**Table of surface energy and mean nearest-neighbour distance: films that contain phosphorus**

Each of the 6 films that contain phosphorus below was calculated with MACE-MPA-0 in MACE 0.3.16, and the table gives the resulting surface energy and mean nearest-neighbour distance.

\begin{tabular}{lrrrr}
\hline
crystal & crystal structure & film & surface energy (J/m²) & mean nearest-neighbour distance (Å) \\
\hline
Nb2MnCrP2(100) & Pmn2\_1 & 5.3 Å & 2.1 & 2.4197 \\
MnP4(010) & P-1 & 5.4 Å & 0.8 & 2.2089 \\
Al5As2P3(11-20) & R3m & 5.9 Å & 0.7 & 2.3459 \\
Al2InAsP2(11-20) & P3m1 & 4.0 Å & 0.6 & 2.3660 \\
Al2In3As2P3(11-20) & R3m & 4.1 Å & 0.5 & 2.4356 \\
GaIn4As2P3(11-20) & R3m & 4.2 Å & 0.4 & 2.4919 \\
\hline
\end{tabular}

- Sorting by mean nearest-neighbour distance roughly sorts by surface energy as well, but in the opposite direction.
- Nb2MnCrP2(100) and Al5As2P3(11-20) go the other way. Although the mean nearest-neighbour distance of Nb2MnCrP2(100) is larger (2.4197 Å versus 2.3459 Å), its surface energy of 2.1 J/m² is higher than the 0.7 J/m² found for Al5As2P3(11-20).
- No crystal here has a surface energy above that of Nb2MnCrP2(100), which is 2.1 J/m², and none has one below that of GaIn4As2P3(11-20), which is 0.4 J/m².